## Density and mean nearest-neighbour distance of crystals of space group P2/m

Here are 11 crystals of space group P2/m. The columns show density and mean nearest-neighbour distance. These are calculated values. The method is PBE+D3(BJ), and the program is VASP. The mean atomic mass is not a calculated result. It follows from the formula.

```
crystal      density (g/cm³)  mean atomic mass (u)  mean nearest-neighbour distance (Å)
GeSnS4                 4.228                  53.3                                 2.46
SiSnSe2S2              4.622                  61.5                                 2.43
HfTiS4                 4.959                  59.1                                 2.45
Sc4Te3Se3              5.120                  80.0                                 2.71
GeSnSe4                5.895                  84.5                                 2.62
NbBiSe4                6.889                 103.0                                 2.64
PdPtS4                 7.069                  71.6                                 2.39
Bi2As2Te5Se            7.165                 128.5                                 2.90
TiPtSe4                7.468                  93.1                                 2.54
HfMoSe4                7.709                  98.4                                 2.58
ZrHfTa2Se8             7.778                 105.3                                 2.63
```

- Compare the mean atomic mass with the mean nearest-neighbour distance. Crystals with a higher mean atomic mass mostly have a larger mean nearest-neighbour distance too. This is a tendency, not a rule.
- Not every pair fits. PdPtS4 has the higher mean atomic mass, 71.6 u compared with 53.3 u for GeSnS4. Its mean nearest-neighbour distance, 2.39 Å, is smaller than the 2.46 Å of GeSnS4.
- The same kind of exception appears with HfMoSe4 and Sc4Te3Se3. HfMoSe4 has the higher mean atomic mass of the two. It has 98.4 u, and Sc4Te3Se3 has 80.0 u. The mean nearest-neighbour distance of HfMoSe4 is nonetheless smaller. HfMoSe4 has 2.58 Å, and Sc4Te3Se3 has 2.71 Å.
- The top value of the mean nearest-neighbour distance belongs to Bi2As2Te5Se: 2.90 Å. The bottom value belongs to PdPtS4: 2.39 Å.